In this exercise we work with 6 crystals of space group Pmm2 that contain oxygen, whose net spin moments per atom were computed at the PBE level in CP2K. Structural relaxation was not part of these runs: it had been done before with rev-vdW-DF2. Only the mean atomic mass was obtained without calculation, simply from the formula.

| crystal | net moment per atom (μB) | mean atomic mass (u) |
|---|---|---|
| CrAlCl2O2 | 0.500 | 30.3 |
| Cr4S3Cl4O | 1.000 | 38.5 |
| Cr2SBr2O | 1.000 | 52.0 |
| Cr2SeBr2O | 1.000 | 59.8 |
| Cr4Te3Cl4O | 1.064 | 62.4 |
| Cr2TeBr2O | 1.083 | 67.9 |

If the rows are compared pairwise, the one with the higher mean atomic mass usually also has the larger net spin moment per atom. At the top of the range stands Cr2TeBr2O, with a net spin moment per atom of 1.083 μB. At the bottom stands CrAlCl2O2, with 0.500 μB.